**Electron affinity, band gap and ionisation energy of single layers, calculated values**

The table below gives the electron affinity, band gap and ionisation energy of 11 single layers, all calculated with MS2 in GPAW. The geometries come from a prior relaxation with PBEsol.

```
crystal,electron affinity (eV),band gap (eV),ionisation energy (eV)
GeO,3.5,2.4,5.86
As,3.7,0.6,4.30
WS2,3.8,2.0,5.84
P,4.0,1.3,5.24
GeBi2Te4,4.2,1.0,5.23
SnBi2Te4,4.4,0.8,5.13
PbBi2Te4,4.4,1.1,5.44
MgHgCl4,4.5,3.3,7.79
CrSiTe3,4.5,0.6,5.11
Zr4Se3S5,5.2,1.0,6.19
CuF2,5.8,2.0,7.77
```

The mean band gap is 0.9 eV for the 4 crystals that contain tellurium and 1.8 eV for the remainder. There is a tendency for the ionisation energy to be higher in crystals whose band gap is larger. P and Zr4Se3S5 go against this. The band gap of P is larger (1.3 eV against 1.0 eV), but its ionisation energy is lower (5.24 eV against 6.19 eV).